The table below lists the Poisson's ratio, elastic constant C12, elastic constant C13 and elastic constant C33 of 10 crystals that contain sulfur, all calculated with PBE+D3(BJ) in VASP 6.6.1. Calculations of this kind do not tell us whether all of these crystals can be made. Some of them exist only on paper.

```
crystal    structure  Poisson's ratio  C12 (GPa)  C13 (GPa)  C33 (GPa)
CdSnS2           R3m            0.332         25      16.15       30.6
GaTlSeS         P3m1            0.266         22      15.03       36.7
Mg2SiSe6S         R3            0.236         26      11.56       30.6
ZrHfSn2S8       P3m1            0.244         30      10.42       36.3
ZrTi2S6        P-3m1            0.198         26       9.89       53.3
HfS2          P6_3mc            0.245         28       9.85       41.7
Zr2Se3S         P3m1            0.211         24       9.72       48.5
Ga2SeS        P6_3mc            0.240         25       9.53       38.3
SiSeS           P3m1            0.213         42       8.81       37.3
Hf2Se3S        P-3m1            0.207         24       8.50       45.0
```

If we order the crystals by elastic constant C33, the Poisson's ratio mostly falls along the list. Not every pair follows this. Although HfS2 has a higher elastic constant C33 than Mg2SiSe6S (41.7 GPa against 30.6 GPa), its Poisson's ratio is higher (0.245 against 0.236). In this set, no crystal has a Poisson's ratio above that of CdSnS2 (0.332), and none has one below that of ZrTi2S6 (0.198).